Calculations with RPBE+D3, performed in GPAW 26.7.0, yield the band gaps of the 8 crystals that contain chlorine listed below. All calculations use structures relaxed beforehand with PBE+D3(BJ). Mean atomic masses are included for reference. They are fixed by the formula and are not calculated quantities.

| crystal | structure | mean atomic mass (u) | band gap (eV) |
|---|---|---|---|
| CuCl2 | C2/m | 44.8 | 0.0 |
| InCuAsCl | R3m | 72.2 | 0.0 |
| BiSbI3Cl3 | P3 | 102.2 | 2.2 |
| SnCl4 | P2/c | 52.1 | 2.4 |
| BiClO | P4/nmm | 86.8 | 2.6 |
| BaCl2 | CdI2 type | 69.4 | 5.2 |
| BaCl2 | Pnma | 69.4 | 5.2 |
| BaCl2 | fluorite | 69.4 | 5.8 |

The mean band gap is 5.4 eV over the 3 crystals that contain barium and 1.4 eV over the remaining ones. No systematic dependence of the mean atomic mass on the band gap can be discerned among the crystals listed. It is common for RPBE+D3 to give band gaps smaller than those measured.